# Minimum direct gap and mean nearest-neighbour distance for a set of crystals of three elements

The entries in the table are the minimum direct gap and mean nearest-neighbour distance of 13 crystals of three elements, computed with PBEsol in VASP.

```json
[
  {"crystal": "Pb8Se5S3", "structure": "P2/m", "minimum direct gap (eV)": 0.15, "mean nearest-neighbour distance (Å)": 2.991},
  {"crystal": "Zr3HfSe8", "structure": "Pm", "minimum direct gap (eV)": 0.50, "mean nearest-neighbour distance (Å)": 2.683},
  {"crystal": "Mg4PbS5", "structure": "I4/mmm", "minimum direct gap (eV)": 0.56, "mean nearest-neighbour distance (Å)": 2.565},
  {"crystal": "PtSn3S8", "structure": "R-3m", "minimum direct gap (eV)": 0.97, "mean nearest-neighbour distance (Å)": 2.462},
  {"crystal": "KHgS", "structure": "C2/m", "minimum direct gap (eV)": 1.10, "mean nearest-neighbour distance (Å)": 2.825},
  {"crystal": "Al3GaS6", "structure": "R-3", "minimum direct gap (eV)": 1.35, "mean nearest-neighbour distance (Å)": 2.389},
  {"crystal": "LaCu3S3", "structure": "R-3", "minimum direct gap (eV)": 1.38, "mean nearest-neighbour distance (Å)": 2.389},
  {"crystal": "HfTiO4", "structure": "Pmmm", "minimum direct gap (eV)": 1.91, "mean nearest-neighbour distance (Å)": 1.995},
  {"crystal": "BaMgC4", "structure": "Cmmm", "minimum direct gap (eV)": 2.17, "mean nearest-neighbour distance (Å)": 1.690},
  {"crystal": "Y3Ge6N11", "structure": "P4bm", "minimum direct gap (eV)": 2.85, "mean nearest-neighbour distance (Å)": 1.902},
  {"crystal": "K2SnCl6", "structure": "P2_1/c", "minimum direct gap (eV)": 2.87, "mean nearest-neighbour distance (Å)": 2.608},
  {"crystal": "ZrHfO4", "structure": "P2/c", "minimum direct gap (eV)": 4.18, "mean nearest-neighbour distance (Å)": 2.052},
  {"crystal": "SrCdF4", "structure": "R-3m", "minimum direct gap (eV)": 4.48, "mean nearest-neighbour distance (Å)": 2.365}
]
```

- On the whole, the mean nearest-neighbour distance is smaller where the minimum direct gap is larger.
- The trend does not hold for SrCdF4 and BaMgC4. With 4.48 eV, SrCdF4 has the larger minimum direct gap (against 2.17 eV for BaMgC4), but its mean nearest-neighbour distance is larger: 2.365 Å against 1.690 Å.
- Of the crystals listed, Pb8Se5S3 has the largest mean nearest-neighbour distance, 2.991 Å, and BaMgC4 the smallest, 1.690 Å.